For this screening we calculated the minimum direct gap and effective electron mass of 13 crystals that contain germanium using AM05 as implemented in VASP, and the results are collected in the table. The geometries used here come from an earlier relaxation with PBE. One column, the mean atomic mass, is simply worked out from the formula rather than calculated.

\begin{tabular}{lrrrr}
\hline
crystal & structure & mean atomic mass (u) & minimum direct gap (eV) & electron mass (mₑ) \\
\hline
ZrGeO4 & P-4m2 & 38.0 & 1.015 & 0.260 \\
Ge2Sn3O10 & Cmmm & 44.1 & 0.654 & 0.172 \\
Si2GeO6 & C222 & 25.0 & 4.395 & 0.558 \\
ZrGe3Sn2O9 & P-3m1 & 46.0 & 2.176 & 0.474 \\
Si2GeO6 & C2 & 25.0 & 4.597 & 0.554 \\
Si6GeC7 & R3m & 23.2 & 3.000 & 0.413 \\
Si2GeN4 & Pm & 26.4 & 3.475 & 0.403 \\
Si3GeO8 & Immm & 23.7 & 3.407 & 0.397 \\
Si2GeSnO8 & P2/m & 31.3 & 2.146 & 0.285 \\
Si2GeN4 & R3m & 26.4 & 2.516 & 0.375 \\
Ge2N2O & Cmc2\_1 & 37.9 & 2.672 & 0.320 \\
GeSnO2 & Imma & 55.8 & 1.959 & 0.366 \\
SiGe2SnO8 & Immm & 35.0 & 1.647 & 0.240 \\
\hline
\end{tabular}

As a rule, though not without exceptions, a crystal with a larger effective electron mass in this table also has a larger minimum direct gap. Compare ZrGe3Sn2O9 with Si3GeO8: the effective electron mass is larger for ZrGe3Sn2O9 (0.474 mₑ against 0.397 mₑ), while the minimum direct gap is smaller (2.176 eV against 3.407 eV).

The largest minimum direct gap belongs to Si2GeO6 (C2) and the smallest minimum direct gap to Ge2Sn3O10, with 4.597 eV and 0.654 eV respectively. The 8 crystals that contain silicon have a mean minimum direct gap of 3.148 eV, compared with 1.695 eV for the rest.